Below are 9 crystals of three elements with their elastic constant C13, elastic constant C11 and maximum zone-centre phonon frequency without LO shift. All values were calculated in SevenNet 0.13.0 at the SevenNet-l3i5 level.

```
crystal    structure  C13 (GPa)  C11 (GPa)  max. phonon at Γ, no LO shift (cm⁻¹)
GaInSe3         R-3c      24.85       60.2                                221.25
Sr2Cd5Co5      P-6m2      46.21       76.7                                314.97
YInP2         P4/mmm      49.92      124.2                                271.24
SrMg2N2         P4mm      37.02      150.3                                575.20
BeCu3O4         P3m1     138.80      174.2                                668.61
CdCuO2         P-4m2      53.04      212.4                                519.66
Zn2Si2C3         R3m     117.35      253.3                                829.85
ZrNbC            R3m      94.27      267.4                                517.00
TiMoC            R3m     149.67      287.2                                585.21
```

Most crystals with a higher maximum zone-centre phonon frequency without LO shift have a higher elastic constant C13 too, but the trend is not strict. SrMg2N2 goes against this: its maximum zone-centre phonon frequency without LO shift is higher than that of YInP2 (575.20 cm⁻¹ against 271.24 cm⁻¹), yet its elastic constant C13 of 37.02 GPa is lower than the 49.92 GPa of YInP2.

A further case: maximum zone-centre phonon frequency without LO shift is 829.85 cm⁻¹ for Zn2Si2C3 and 585.21 cm⁻¹ for TiMoC, so Zn2Si2C3 has the higher maximum zone-centre phonon frequency without LO shift. Even so, the elastic constant C13 of Zn2Si2C3 (117.35 GPa) is lower than that of TiMoC (149.67 GPa). Taking only the 3 crystals that contain carbon gives a mean maximum zone-centre phonon frequency without LO shift of 644.02 cm⁻¹. All other entries give 428.49 cm⁻¹.